Here I have collected maximum atomic spin moment and maximum gap near the Fermi level for 8 point defects in crystals that contain strontium. All values were calculated with PBE, using GPAW. The crystal structures had been relaxed with PBEsol before these calculations.

\begin{tabular}{lrrrr}
\hline
crystal & crystal structure & defect & max. spin moment of an atom (μB) & max. gap near the Fermi level (eV) \\
\hline
SrCdF4 & R-3m & Ag-doped, cell of 24 atoms & 0.557 & 2.47 \\
SrF2 & Pnma & S-doped, cell of 24 atoms & 0.431 & 4.68 \\
SrTiO3 & I4/mcm & 16.7\% Br & 0.379 & 3.19 \\
BaSrI2F2 & P2\_1/m & S-doped, cell of 24 atoms & 0.346 & 2.54 \\
SrB4S7 & Pmn2\_1 & 3.57\% As & 0.285 & 1.22 \\
BaSrMgTeO6 & F-43m & 8.33\% N & 0.271 & 1.04 \\
BaSrLi2F6 & P4/mmm & 25\% Cd & 0.177 & 3.08 \\
SrCaF4 & R-3m & Ca vacancy, cell of 23 atoms & 0.154 & 7.24 \\
\hline
\end{tabular}

Across these crystals, the maximum atomic spin moment does not follow the maximum gap near the Fermi level in any obvious way. The largest maximum atomic spin moment in the table belongs to Ag-doped SrCdF4 (0.557 μB), the smallest to the Ca vacancy in SrCaF4 (0.154 μB).